Calculated defect formation energy, maximum shift of a host atom and outward shift of the neighbours of silicon vacancies

This table covers 11 silicon vacancies. Their defect formation energy, maximum shift of a host atom and outward shift of the neighbours were calculated with SevenNet-l3i5 using SevenNet 0.13.0.

```
crystal    crystal structure                                       defect  defect formation energy (eV)  max. shift of a host atom (Å)  mean outward shift of neighbours (Å)
Ge2SiN4                   Cc                 Si vacancy, cell of 27 atoms                         10.25                          0.243                                  0.17
Si3SnO8                 Cmmm   Si vacancy (site 2 of 2), cell of 23 atoms                         12.80                          0.153                                  0.13
CoNi3Si8               Pm-3m                 Si vacancy, cell of 23 atoms                          0.61                          0.144                                  0.04
CoNi4Si10               Immm  Si vacancy (next to 4 Ni), cell of 29 atoms                          0.61                          0.052                                  0.01
CoNiSi4                 R-3m   Si vacancy (4-fold site), cell of 23 atoms                          1.16                          0.098                                  0.01
Co3NiSi8                R-3m   Si vacancy (site 4 of 4), cell of 35 atoms                          1.80                          0.082                                 -0.01
Si2GeO6                   C2                 Si vacancy, cell of 35 atoms                         15.22                          0.345                                 -0.05
Ti3IrSi4              Pmc2_1   Si vacancy (site 1 of 4), cell of 31 atoms                          1.46                          0.174                                 -0.06
Si11Sn                    R3   Si vacancy (site 7 of 7), cell of 23 atoms                          2.87                          0.356                                 -0.22
Si5Ge3                    Cm   Si vacancy (site 4 of 5), cell of 31 atoms                          1.74                          0.310                                 -0.28
TiSi2O6                 C222                 Si vacancy, cell of 35 atoms                         13.23                          1.207                                 -0.29
```

Crystals with a higher defect formation energy tend to have a larger maximum shift of a host atom as well. The Si vacancy in Si3SnO8 runs against this tendency: its defect formation energy of 12.80 eV is higher than that of the Si vacancy in Si5Ge3 (1.74 eV), yet its maximum shift of a host atom, 0.153 Å, is smaller than the 0.310 Å of the Si vacancy in Si5Ge3. The 3 crystals that contain oxygen have a mean defect formation energy of 13.75 eV. The others average 2.56 eV.